**Crystals of space group Cmc2_1: density and formation energy**

For 6 crystals of space group Cmc2_1, the density and formation energy were calculated at the PET-MAD-S 1.6 level using UPET. The results are collected in the following table.

```
crystal	density (g/cm³)	formation energy (eV/atom)
K2Se3	3.4	-0.97
Ga3AsP2	4.5	-0.48
PdPt2S3	9.3	-0.28
PdPt2Se3	10.3	-0.19
PdPt2Te3	11.0	-0.26
PdBi	12.2	-0.26
```

The density and the formation energy tend to rise together: where the density is higher, the formation energy is usually higher too. The trend does not hold for every pair. PdBi has the higher density (12.2 g/cm³ against 10.3 g/cm³), yet its formation energy is lower than that of PdPt2Se3 (−0.26 eV/atom against −0.19 eV/atom). The highest formation energy in the table belongs to PdPt2Se3, with −0.19 eV/atom. The lowest belongs to K2Se3, with −0.97 eV/atom.